The table reports mean nearest-neighbour distance, density and band gap for 15 crystals of space group P3m1. These values were not measured but calculated, with LAK in VASP. Unlike the other quantities, the mean atomic mass was not calculated but derived from the formula.

```
crystal    mean atomic mass (u)  mean nearest-neighbour distance (Å)  density (g/cm³)  band gap (eV)
CdSiSbN                    69.1                               2.0924            5.170           0.00
AlB2PN2                    17.9                               1.6610            3.075           0.78
Al2InSb3                   89.0                               2.7348            4.496           0.99
MgZn2SeS2                  49.7                               2.4098            3.713           2.56
AlIn2AsP2                  65.6                               2.5023            4.251           1.34
Si3Ge3Sn2                  67.4                               2.5110            4.372           0.00
Si2Pb                      87.8                               2.5302            5.361           0.00
Al2GaN3                    27.6                               1.9033            4.203           3.82
YAlN2                      36.0                               1.9874            4.114           2.42
Si5Sn7                     80.9                               2.6189            4.503           0.00
Ta2NbSiC4                  66.4                               2.0149            8.174           0.00
Ga2AsN                     57.1                               2.1229            5.416           0.00
LiAlO2                     16.5                               1.7716            2.752           2.93
Si2Ge                      42.9                               2.3916            3.327           1.14
Si2Sn                      58.3                               2.4927            3.790           0.55
```

The mean nearest-neighbour distance is largest for Al2InSb3 (2.7348 Å) and smallest for AlB2PN2 (1.6610 Å). Crystals with a higher mean atomic mass tend to have a larger mean nearest-neighbour distance as well. One deviation is seen for CdSiSbN compared with Si2Sn: the mean atomic mass is higher for CdSiSbN (69.1 u) than for Si2Sn (58.3 u), whereas the mean nearest-neighbour distance of CdSiSbN (2.0924 Å) is smaller than that of Si2Sn (2.4927 Å). In the sequence Si2Ge 2.3916 Å, Si2Sn 2.4927 Å, Si2Pb 2.5302 Å, only one element changes, moving down its group, and the mean nearest-neighbour distance increases throughout. It should be kept in mind that such calculations do not establish whether each of these crystals can be synthesized. Some are known only as computed structures.